For 8 crystals that contain barium, the table gives the effective hole mass, volume per atom and formation energy as calculated with r2SCAN in VASP 6.6.1.

| crystal | hole mass (mₑ) | volume per atom (Å³) | formation energy (eV/atom) |
|---|---|---|---|
| BaPbO2 (P4/mmm) | 0.212 | 19.56 | -1.929 |
| BaSrHgP2 (Cmc2_1) | 0.298 | 28.61 | -1.016 |
| BaAg2GeSe2S2 (Fmm2) | 0.496 | 25.26 | -0.886 |
| Ba4Y2ScGaSe10 (Cm) | 0.509 | 29.63 | -2.074 |
| BaHf2SnO6 (P4/mmm) | 0.535 | 14.13 | -3.194 |
| BaPdS2 (Imma) | 0.734 | 22.48 | -1.244 |
| BaZr2PbO6 (Amm2) | 0.853 | 14.79 | -3.207 |
| Ba2SrZr2SnO9 (Cmmm) | 1.236 | 14.42 | -3.267 |

The table places Ba4Y2ScGaSe10 at one end of the volume per atom range, with 29.63 Å³, and BaHf2SnO6 at the other, with 14.13 Å³. The table shows a tendency for volume per atom and formation energy to rise together. Compare Ba4Y2ScGaSe10 with BaAg2GeSe2S2: Ba4Y2ScGaSe10 has the larger volume per atom, 29.63 Å³ against 25.26 Å³, while its formation energy of -2.074 eV/atom is lower than the -0.886 eV/atom of BaAg2GeSe2S2. The 4 crystals that contain oxygen have a mean volume per atom of 15.72 Å³, the others one of 26.50 Å³.